Density, volume per atom and effective electron mass of crystals of space group Cm that contain sulfur

For 10 crystals of space group Cm that contain sulfur, the density, volume per atom and effective electron mass were calculated with r2SCAN, using VASP 6.6.1. The results are gathered in the table below. Unlike the other columns, the mean atomic mass does not come from the calculations but from the formula of each crystal.

| crystal | density (g/cm³) | mean atomic mass (u) | volume per atom (Å³) | electron mass (mₑ) |
|---|---|---|---|---|
| Mg5PbSe3S3 | 3.51 | 55.2 | 26.1 | 1.0 |
| La4SeS3O4 | 5.54 | 66.2 | 19.9 | 0.6 |
| Tl3AsSe2S | 7.09 | 125.4 | 29.4 | 0.4 |
| Cd5SnSeS5 | 4.84 | 76.7 | 26.3 | 0.4 |
| Hf2Sn2S5O3 | 5.85 | 66.9 | 19.0 | 0.3 |
| Zr2Hf2SeS7 | 4.91 | 70.2 | 23.8 | 0.3 |
| Ge5Te4S | 5.64 | 90.6 | 26.6 | 0.2 |
| Mg6Se5S | 3.10 | 47.7 | 25.6 | 0.2 |
| ZnBeCdHgS4 | 5.09 | 64.5 | 21.0 | 0.2 |
| Cd3Se2S | 5.26 | 87.9 | 27.7 | 0.1 |

For these crystals the effective electron mass does not follow the volume per atom in any clear way. The effective electron mass of Mg5PbSe3S3, 1.0 mₑ, is the largest in the table, while that of Cd3Se2S, 0.1 mₑ, is the smallest.